Here are calculated volume per atom, bulk modulus and minimum optical phonon frequency for 10 crystals of space group I-4m2. The calculations were done with PBE in VASP.

| crystal | volume per atom (Å³) | bulk modulus (GPa) | min. optical phonon at Γ (cm⁻¹) |
|---|---|---|---|
| LaTi2TaO8 | 13.4 | 169.25 | 99.14 |
| LuTaO4 | 14.4 | 167.95 | 30.96 |
| ZrFePdSi2 | 14.8 | 173.59 | 130.96 |
| GaIn2As2N | 22.6 | 68.68 | 51.70 |
| In2BAs2P | 22.8 | 67.25 | 42.93 |
| AlIn2P3 | 24.4 | 66.92 | 63.31 |
| MgCd4TeS4 | 27.2 | 49.54 | 27.87 |
| AlIn2As3 | 27.4 | 54.22 | 51.07 |
| Cd2HgTe2Se | 34.2 | 37.76 | 24.00 |
| AlIn2Sb3 | 34.3 | 39.39 | 38.30 |

Of all entries, ZrFePdSi2 has the highest minimum optical phonon frequency, at 130.96 cm⁻¹, and Cd2HgTe2Se has the lowest, at 24.00 cm⁻¹. As a rule, the higher the minimum optical phonon frequency, the higher the bulk modulus, although the trend is not strict. One case against the trend: for AlIn2P3 the minimum optical phonon frequency is 63.31 cm⁻¹ and the bulk modulus is 66.92 GPa, for LuTaO4 the minimum optical phonon frequency is 30.96 cm⁻¹ and the bulk modulus is 167.95 GPa. The higher minimum optical phonon frequency here comes with the lower bulk modulus. AlIn2P3 63.31 cm⁻¹, AlIn2As3 51.07 cm⁻¹, AlIn2Sb3 38.30 cm⁻¹: replacing one element by heavier members of its group lowers the minimum optical phonon frequency at every step.

I expect the densities here to be slightly low, since PBE usually gives volumes a little above the measured ones.